Progress table: net spin moments per atom of crystals that contain tungsten

In this round I calculated net spin moments per atom for 8 crystals that contain tungsten using the unnamed plane-wave code with r2SCAN, and I list the values here. The mean atomic mass column is taken from the formulas and not from any of the runs.

```
crystal             mean atomic mass (u)  net moment per atom (μB)
V2WO6 (P4_2/mnm)                      42                     0.444
Nb2VWO8 (Cmm2)                        46                     0.236
HfTi2WO8 (Cmmm)                       49                     0.167
VWO4 (P2_1/m)                         50                     0.245
MnWO4 (P2/c)                          50                     0.833
TiNbCo8W2 (R3m)                       82                     1.084
Co7W3Mo3 (R3m)                        96                     0.859
Co2W (cubic Laves)                   101                     1.309
```

I find the largest net spin moment per atom for Co2W, at 1.309 μB, and the smallest net spin moment per atom for HfTi2WO8, at 0.167 μB. Broadly, a crystal with a larger net spin moment per atom also has a higher mean atomic mass in these results. The trend does not hold for V2WO6 and HfTi2WO8. Although the net spin moment per atom of V2WO6 is larger (0.444 μB compared with 0.167 μB), its mean atomic mass of 42 u is lower than the 49 u of HfTi2WO8. The mean net spin moment per atom differs between the two groups, at 0.385 μB for the 5 crystals that contain oxygen and 1.084 μB for all others.

Calculations of this kind do not show whether all of these crystals can be made, and some of them exist only on paper.